# Crystals that contain tellurium: band gap and linear thermal expansion coefficient at 300 K

We look at 15 crystals that contain tellurium. Their band gap and linear thermal expansion coefficient at 300 K were calculated with r2SCAN. The code was VASP.

```
crystal	band gap (eV)	linear thermal expansion at 300 K (×10⁻⁶/K)
HgTe (P3_221)	0.89	29.34
TlAgTe (Pnma)	0.89	28.85
InBiTe2 (R-3m)	0.00	24.61
Cu2HgSiTe4 (I-42m)	0.29	10.08
Be2TeSe (I-42d)	2.62	7.37
IrSbTe (P2_13)	0.91	6.58
Mg2TeSe (P-4m2)	2.53	6.10
Mg4Te3Se (P-43m)	2.72	5.93
Mg4TeSe3 (P-43m)	2.69	5.92
MgTe (R3m)	3.13	5.92
CdTe (zinc blende)	1.16	5.86
MgTe (zinc blende)	3.10	5.70
Mg2TeSe (I-42d)	3.01	5.53
Mg2TeS (I-42d)	3.12	5.34
Cd2TeSe (I-42d)	1.02	4.67
```

There is a tendency here. A larger linear thermal expansion coefficient at 300 K mostly means a smaller band gap. The tendency does not hold for MgTe (R3m) and Cd2TeSe. The linear thermal expansion coefficient at 300 K is 5.92 ×10⁻⁶/K for MgTe (R3m) and 4.67 ×10⁻⁶/K for Cd2TeSe. The band gap is 3.13 eV for MgTe (R3m) and 1.02 eV for Cd2TeSe, so larger for MgTe (R3m). The largest linear thermal expansion coefficient at 300 K in the table belongs to HgTe. The smallest belongs to Cd2TeSe.